### Calculated bulk modulus, longitudinal speed of sound and formation energy for crystals of space group Imm2

Listed here are the bulk modulus, longitudinal speed of sound and formation energy of 11 crystals of space group Imm2. All values were obtained from MACE-MPA-0 calculations run in MACE.

```json
[
  {"crystal": "Cd4HgTe5", "bulk modulus (GPa)": 33.7, "longitudinal speed of sound (km/s)": 2.94, "formation energy (eV/atom)": -0.4314},
  {"crystal": "CoNi2Si4Ge2", "bulk modulus (GPa)": 147.7, "longitudinal speed of sound (km/s)": 6.10, "formation energy (eV/atom)": -0.3086},
  {"crystal": "NbWMoSi6", "bulk modulus (GPa)": 236.7, "longitudinal speed of sound (km/s)": 7.94, "formation energy (eV/atom)": -0.4433},
  {"crystal": "TaCrN2", "bulk modulus (GPa)": 267.4, "longitudinal speed of sound (km/s)": 6.28, "formation energy (eV/atom)": -0.7640},
  {"crystal": "TiMo3N2", "bulk modulus (GPa)": 258.8, "longitudinal speed of sound (km/s)": 6.76, "formation energy (eV/atom)": -0.5993},
  {"crystal": "Mg2Cu3O5", "bulk modulus (GPa)": 115.4, "longitudinal speed of sound (km/s)": 5.71, "formation energy (eV/atom)": -1.4041},
  {"crystal": "TaNbP2", "bulk modulus (GPa)": 206.8, "longitudinal speed of sound (km/s)": 6.41, "formation energy (eV/atom)": -0.9274},
  {"crystal": "Hf2SeS3", "bulk modulus (GPa)": 37.3, "longitudinal speed of sound (km/s)": 3.37, "formation energy (eV/atom)": -1.5133},
  {"crystal": "ZnSiO3", "bulk modulus (GPa)": 193.6, "longitudinal speed of sound (km/s)": 7.89, "formation energy (eV/atom)": -2.1978},
  {"crystal": "MgZn2Se3", "bulk modulus (GPa)": 52.4, "longitudinal speed of sound (km/s)": 4.33, "formation energy (eV/atom)": -0.8943},
  {"crystal": "CoNi2Si3Ge3", "bulk modulus (GPa)": 138.3, "longitudinal speed of sound (km/s)": 5.67, "formation energy (eV/atom)": -0.2515}
]
```

The highest longitudinal speed of sound in the table is found for NbWMoSi6 (7.94 km/s), and the lowest longitudinal speed of sound for Cd4HgTe5 (2.94 km/s). A higher longitudinal speed of sound mostly goes together with a higher bulk modulus in this table. Exceptions exist, such as ZnSiO3 compared with TaCrN2. The longitudinal speed of sound of ZnSiO3 (7.89 km/s) is higher than that of TaCrN2 (6.28 km/s), but its bulk modulus (193.6 GPa) is lower than 267.4 GPa. When only the 4 crystals that contain silicon are considered, the mean longitudinal speed of sound is 6.90 km/s. The rest average 5.11 km/s.